# Work function and density of states near the Fermi level of films that contain scandium from calculation

The work function and density of states near the Fermi level shown in the table for 17 films that contain scandium are not measured but computed, using PBE as implemented in VASP 6.6.1.

\begin{tabular}{lrrrr}
\hline
crystal & crystal structure & film & work function (eV) & DOS within 0.2 eV of the Fermi level (states/eV per atom) \\
\hline
ScTiN2(010) & Pmmn & 4.4 Å & 2.3 & 0.45 \\
La2ScWTe2(100) & – & 9 Å, W at the surface & 2.7 & 0.72 \\
Sc2VN3(10-10) & – & 8 Å, Sc at the surface & 3.0 & 0.46 \\
LaScSi(100) & I4/mmm & 6.5 Å & 3.2 & 1.58 \\
Sc2Al(11-20) & P6\_3/mmc & 4.9 Å & 3.4 & 1.92 \\
ScV2BrN2(11-20) & P-6m2 & 6.2 Å & 3.6 & 0.71 \\
ScAg(110) & – & 12 Å, Sc at the surface & 3.6 & 1.02 \\
Sc3Cd(0001) & P6\_3/mmc & 7.8 Å & 3.7 & 2.05 \\
ScAg2(100) & I4/mmm & 5.4 Å & 3.8 & 1.12 \\
Sc4GaIn(11-20) & P-6m2 & 7.4 Å & 3.8 & 1.35 \\
Sc2Ta2GaAs(110) & F222 & 4.5 Å & 3.8 & 0.88 \\
Sc3HfPb2(10-10) & – & 9 Å, Hf at the surface & 3.9 & 1.56 \\
ScTaFeCo(110) & P4mm & 8.7 Å & 4.1 & 0.71 \\
ScTiRu2(110) & – & 9 Å, Ti at the surface & 4.4 & 0.86 \\
ScNbSi4(010) & Amm2 & 5.5 Å & 4.4 & 0.83 \\
ScNi2Si2(100) & I4/mmm & 7.6 Å & 4.4 & 0.72 \\
ScAlSb2(001) & – & 12 Å, Al at the surface & 5.1 & 0.43 \\
\hline
\end{tabular}

ScAlSb2(001) stands out with a work function of 5.1 eV, the largest in the table, while the work function of ScTiN2(010), at 2.3 eV, is the smallest. The density of states near the Fermi level does not appear to follow the work function in any clear way for these crystals. Grouping the table in two, the 3 crystals that contain nitrogen reach a mean work function of 3.0 eV, and the other crystals one of 3.9 eV.